## Computed density of states near the Fermi level and lattice parameter a across crystals of space group P-4m2

Calculated values of density of states near the Fermi level and lattice parameter a are given for 9 crystals of space group P-4m2. The calculations used LDA in SIESTA.

| crystal | DOS within 0.2 eV of the Fermi level (states/eV per atom) | a (Å) |
|---|---|---|
| Ge3Sn | 0.0 | 4.158 |
| AlSbAs2 | 0.3 | 4.122 |
| GeSn2C | 0.1 | 3.906 |
| Ni2NCl | 0.4 | 2.873 |
| ScZrNi3Ru3 | 1.0 | 3.809 |
| MnZn3Be3Co | 0.5 | 3.482 |
| LiAgGeN2 | 0.2 | 3.385 |
| MoSnS4 | 0.8 | 4.258 |
| Si7C | 0.1 | 3.628 |

- The lattice parameter a does not follow the density of states near the Fermi level in any clear way here.
- The density of states near the Fermi level of ScZrNi3Ru3 is the highest in the table, at 1.0 states/eV per atom, and that of Ge3Sn the lowest, at 0.0 states/eV per atom.
- Crystals that contain germanium (3 in the table) average 0.1 states/eV per atom in density of states near the Fermi level, and the rest 0.5 states/eV per atom.